## Computed density, minimum direct gap and volume per atom for crystals of three elements

We calculated the density, minimum direct gap and volume per atom of 8 crystals of three elements with vdW-DF, running the calculations in SIESTA. The table gathers the results.

| crystal | density (g/cm³) | minimum direct gap (eV) | volume per atom (Å³) |
|---|---|---|---|
| Rb2PdBr6 (Fm-3m) | 4.231 | 0.3 | 33.00 |
| Rb2SnBr6 (Fm-3m) | 3.973 | 0.8 | 35.72 |
| Ta3NbO10 (Cm) | 6.562 | 1.8 | 14.38 |
| HfSiO4 (Cmmm) | 7.043 | 1.9 | 10.63 |
| Cs2PdF6 (Fm-3m) | 4.375 | 2.1 | 20.50 |
| HgGe2Br6 (P-3m1) | 4.797 | 2.2 | 31.74 |
| CaHfO3 (cubic perovskite) | 6.250 | 4.1 | 14.16 |
| YTaO4 (C2/c) | 7.119 | 4.3 | 12.98 |

Scanning the density column, you will find the largest value for YTaO4, at 7.119 g/cm³, and the smallest for Rb2SnBr6, at 3.973 g/cm³. As a rough rule, crystals with a higher density tend to have a smaller volume per atom.

Not every pair follows this rule. Ta3NbO10 has a higher density than CaHfO3 (6.562 g/cm³ against 6.250 g/cm³), yet its volume per atom is larger: 14.38 Å³ against 14.16 Å³. Even with the larger volume per atom, Ta3NbO10 ends up denser than CaHfO3. Its heavier atoms explain this fully, since the mean atomic mass is 56.8 u for Ta3NbO10 and 53.3 u for CaHfO3. Splitting the table helps here. Crystals that contain oxygen, 4 in all, average 6.744 g/cm³ in density, and the rest average 4.344 g/cm³.